Results for crystals of the CdI2 type: lattice parameter c, mean nearest-neighbour distance and formation energy

The table lists the lattice parameter c, mean nearest-neighbour distance and formation energy of 17 crystals of the CdI2 type. All values were calculated with PET-OMat-S in UPET.

| crystal | c (Å) | mean nearest-neighbour distance (Å) | formation energy (eV/atom) |
|---|---|---|---|
| V2C | 4.53 | 2.03 | −0.519 |
| Ta2C | 4.97 | 2.19 | −0.635 |
| Nb2C | 5.02 | 2.20 | −0.504 |
| CoGe2 | 5.53 | 2.41 | 0.068 |
| Ni2Cu | 6.15 | 2.48 | 0.021 |
| Co2Ru | 6.23 | 2.51 | 0.173 |
| Ga2Cu | 6.03 | 2.58 | −0.005 |
| Nb2Si | 5.58 | 2.58 | −0.059 |
| Cu2Au | 6.34 | 2.58 | 0.039 |
| NiTe2 | 5.25 | 2.60 | −0.237 |
| Nb2Ge | 5.79 | 2.67 | −0.005 |
| IrRu2 | 6.64 | 2.67 | 0.025 |
| PtTe2 | 5.42 | 2.72 | −0.428 |
| BaSi2 | 5.36 | 2.74 | −0.336 |
| LaGe2 | 4.35 | 2.79 | −0.663 |
| SrGe2 | 5.26 | 2.80 | −0.509 |
| Ag2Au | 7.15 | 2.92 | −0.036 |

The table shows a link between the two properties. A higher formation energy mostly comes with a larger lattice parameter c. Compare CoGe2 with Ag2Au. The formation energy is higher for CoGe2 (0.068 eV/atom) than for Ag2Au (−0.036 eV/atom). Still, the lattice parameter c of CoGe2 is smaller, at 5.53 Å against 7.15 Å. Among the crystals, 3 contain carbon. Their mean formation energy is −0.553 eV/atom, against −0.139 eV/atom for the rest. The formation energy of Co2Ru is 0.173 eV/atom, the highest in the table. The formation energy of LaGe2 is −0.663 eV/atom, the lowest. Consider Nb2C −0.504 eV/atom, Nb2Si −0.059 eV/atom, Nb2Ge −0.005 eV/atom. Only one element changes, going down its group. The formation energy grows each time.